The table lists the distance to the site's neighbours and change in volume per atom of 15 point defects in crystals that contain antimony, calculated with PET-MAD-S 1.6+D3(BJ) in UPET 0.3.1.

| crystal | crystal structure | defect | mean distance to neighbours (Å) | change in volume (%) |
|---|---|---|---|---|
| SbI3 | R-3 | As-doped, cell of 32 atoms | 2.8870 | -1.20 |
| Bi3SbTe6 | R3m | 16.7% As | 2.8618 | -6.49 |
| Sb2S3 | R-3m | 12.5% Pb, −0.5% biaxial strain in the (0001) plane | 2.8923 | 0.38 |
| Bi2Sb2Se3S3 | Pm | 8.33% P | 2.6556 | -0.50 |
| InSb3Te3Se3 | R3m | 8.33% Sn | 2.9789 | -0.48 |
| BiSbTe3 | R3m | 25% Pb | 3.1971 | -0.24 |
| Ga3In3Sb4P2 | C222 | Sn-doped, cell of 24 atoms | 2.7846 | 0.45 |
| AlGaSbAs | P3m1 | Se-doped, −2% biaxial strain in the (0001) plane, cell of 36 atoms | 2.5379 | -0.53 |
| Bi2Sb2Te5Se | P-1 | Pb-doped, cell of 30 atoms | 3.1547 | -0.02 |
| Sb4Te5Se | R3m | 6.67% As | 2.7286 | -1.72 |
| BiSb3Te2Se4 | Pm | Pb-doped, cell of 30 atoms | 2.9671 | 0.36 |
| BiSbSe3 | Pnma | 12.5% Sn | 3.0868 | -0.53 |
| Sb4Te3Se3 | P-1 | As-doped, cell of 30 atoms | 2.7272 | -0.71 |
| Al2SbP | P3m1 | Si-doped, cell of 36 atoms | 2.4383 | 0.60 |
| AlGaIn2Sb4 | Cm | Hg-doped, cell of 32 atoms | 2.7744 | 0.84 |

No clear relation between the distance to the site's neighbours and the change in volume per atom is seen in this table.